Computed mean nearest-neighbour distance, density and density of states near the Fermi level of crystals of two elements

The following table reports calculated values of the mean nearest-neighbour distance, density and density of states near the Fermi level for 16 crystals of two elements, obtained at the MS2 level in VASP 6.6.1.

```
crystal               mean nearest-neighbour distance (Å)  density (g/cm³)  DOS within 0.2 eV of the Fermi level (states/eV per atom)
In2O (Pn-3m)                                        2.169              6.5                                                       0.45
Ta2C (CdI2 type)                                    2.180             15.2                                                       0.23
AlRu (P2_13)                                        2.448              7.7                                                       0.73
Al2Ir (antifluorite)                                2.531              8.2                                                       0.42
TaCo3 (Cu3Au type)                                  2.536             12.9                                                       0.57
Ga2Pt (antifluorite)                                2.555             10.8                                                       0.37
ThN (rock salt)                                     2.565             12.1                                                       0.46
LiZn (P4/mmm)                                       2.618              4.3                                                       0.30
Ta3Ir (Pm-3n)                                       2.630             18.3                                                       0.42
Ta3Pd (Pm-3n)                                       2.643             15.9                                                       1.05
Nb3Ga (Pm-3n)                                       2.659              8.4                                                       1.46
FePb (P2_13)                                        2.702             11.7                                                       0.56
MnPt3 (Cu3Au type)                                  2.738             18.3                                                       0.72
PdBi (NiAs type)                                    2.829             11.9                                                       0.46
CdSe (rock salt)                                    2.833              7.0                                                       0.23
AuPb4 (Ccce)                                        2.923             12.3                                                       0.48
```

Across the table, the mean nearest-neighbour distance and the density appear largely unrelated. The comparison of LiZn and Ta3Ir is instructive: their mean nearest-neighbour distances, 2.618 Å and 2.630 Å, nearly coincide, yet their densities of 4.3 g/cm³ and 18.3 g/cm³ are clearly apart.